# A table of band gap, mean nearest-neighbour distance, electron affinity and ionisation energy for single layers

Using GPAW 26.7.0 with PBEsol, the band gap, mean nearest-neighbour distance, electron affinity and ionisation energy were calculated for 7 single layers. The table below shows what came out.

\begin{tabular}{lrrrr}
\hline
crystal & band gap (eV) & mean nearest-neighbour distance (Å) & electron affinity (eV) & ionisation energy (eV) \\
\hline
Pb2SO & 1.3 & 2.5817 & 3.027 & 4.301 \\
Mo3Te2Se4 & 1.4 & 2.5579 & 3.741 & 5.128 \\
FePS3 & 0.0 & 2.1198 & 4.609 & 4.917 \\
KBiCl4 & 2.7 & 2.7562 & 4.724 & 7.392 \\
Hf2PtSnS8 & 0.9 & 2.4815 & 5.351 & 6.268 \\
GeSn2Se4S2 & 0.5 & 2.5392 & 5.450 & 5.944 \\
VPC2 & 0.3 & 1.8745 & 5.987 & 6.313 \\
\hline
\end{tabular}

The band gap and the mean nearest-neighbour distance tend to go together here. In most cases, a crystal whose band gap is larger also has a mean nearest-neighbour distance that is larger, although there can be exceptions. Mo3Te2Se4 does not follow this pattern. Its band gap of 1.4 eV is larger than the 1.3 eV of Pb2SO, yet its mean nearest-neighbour distance, 2.5579 Å, is smaller than that of Pb2SO (2.5817 Å).